Calculated outward shift of the neighbours, maximum shift of a host atom and gap between filled and empty levels for magnesium vacancies in crystals that contain selenium

Each row of the table is one of 8 magnesium vacancies in crystals that contain selenium. The columns hold outward shift of the neighbours, maximum shift of a host atom and gap between filled and empty levels, and these were computed in VASP with r2SCAN.

| crystal | crystal structure | defect | mean outward shift of neighbours (Å) | max. shift of a host atom (Å) | gap between filled and empty levels (eV) |
|---|---|---|---|---|---|
| MgSe | rock salt | Mg vacancy, cell of 53 atoms | 0.1 | 0.1 | 0.0 |
| MgPb3Se4 | R-3m | Mg vacancy, cell of 31 atoms | 0.1 | 0.2 | 0.0 |
| Mg5ZnCdSe7 | Imm2 | Mg vacancy (site 3 of 5), cell of 27 atoms | 0.1 | 0.4 | 0.0 |
| MgHgTeSe | R3m | Mg vacancy, cell of 27 atoms | 0.0 | 0.4 | 0.0 |
| Mg3Te2Se | I-4m2 | Mg vacancy (next to 2 Se and 2 Te), cell of 29 atoms | −0.3 | 0.8 | 1.1 |
| Mg4ZnHgSe2S4 | Cm | Mg vacancy (site 3 of 4), cell of 23 atoms | 0.3 | 0.8 | 1.4 |
| Mg2SeS | Cm | Mg vacancy (site 6 of 6), cell of 35 atoms | −0.3 | 1.2 | 1.7 |
| MgSe2O5 | Pbcn | Mg vacancy, cell of 31 atoms | 0.2 | 1.1 | 2.1 |

On the whole, a larger maximum shift of a host atom goes with a larger gap between filled and empty levels in this table. A few crystals may not follow this. The Mg vacancy in Mg2SeS and the Mg vacancy in MgSe2O5 go against this tendency. The Mg vacancy in Mg2SeS has the larger maximum shift of a host atom of the two (1.2 Å and 1.1 Å), but its gap between filled and empty levels of 1.7 eV is smaller than that of the Mg vacancy in MgSe2O5, which is 2.1 eV.